Volume per atom and density of crystals that contain carbon

Below are r2SCAN+rVV10 values of volume per atom and density for 17 crystals that contain carbon, obtained with the unnamed plane-wave code. Mean atomic masses derive from the chemical formulas, not from the calculations.

| crystal | volume per atom (Å³) | mean atomic mass (u) | density (g/cm³) |
|---|---|---|---|
| HfSiSnC (R3m) | 17.17 | 84.3 | 8.156 |
| SiC (P3m1) | 10.85 | 20.0 | 3.067 |
| SiH22C16Br6N2F2 (P-1) | 11.70 | 16.1 | 2.283 |
| SiC (zinc blende) | 10.31 | 20.0 | 3.231 |
| Si5C (I-4m2) | 16.41 | 25.4 | 2.571 |
| MgCO3 (R-3c) | 9.17 | 16.9 | 3.053 |
| VSbC2 (R3m) | 16.71 | 49.2 | 4.886 |
| MgC2 (rutile) | 12.64 | 16.1 | 2.116 |
| Hf2GaC (R-3m) | 15.98 | 109.7 | 11.399 |
| Se2C (Pna2_1) | 29.18 | 56.7 | 3.223 |
| Zr2VCN2 (P3m1) | 11.11 | 45.6 | 6.812 |
| PbH22C16Br6N2F2 (P-1) | 12.30 | 19.7 | 2.663 |
| Ti2VCN2 (P3m1) | 9.29 | 31.1 | 5.560 |
| Te2C (rutile) | 35.69 | 89.1 | 4.144 |
| Zr8C3N5 (Cm) | 12.38 | 52.2 | 7.009 |
| TaCrC2 (P4/mmm) | 10.29 | 64.2 | 10.362 |
| Si2Ge2PbC (P3m1) | 18.69 | 70.1 | 6.230 |

A higher mean atomic mass tends to go with a higher density. The trend does not hold for Te2C and Zr8C3N5: with a higher mean atomic mass (89.1 u against 52.2 u), Te2C has a lower density (4.144 g/cm³ against 7.009 g/cm³).

More room per atom (35.69 Å³, against 12.38 Å³ for Zr8C3N5) makes Te2C the less dense crystal, despite its heavier atoms. Se2C likewise departs from the trend relative to Ti2VCN2, combining a higher mean atomic mass (56.7 u vs. 31.1 u) with a lower density (3.223 g/cm³ vs. 5.560 g/cm³). Although its atoms are heavier, Se2C is the less dense of the two. Its volume per atom is 29.18 Å³, against 9.29 Å³ for Ti2VCN2. Among these crystals, Hf2GaC shows the highest density and MgC2 the lowest, with 11.399 g/cm³ and 2.116 g/cm³.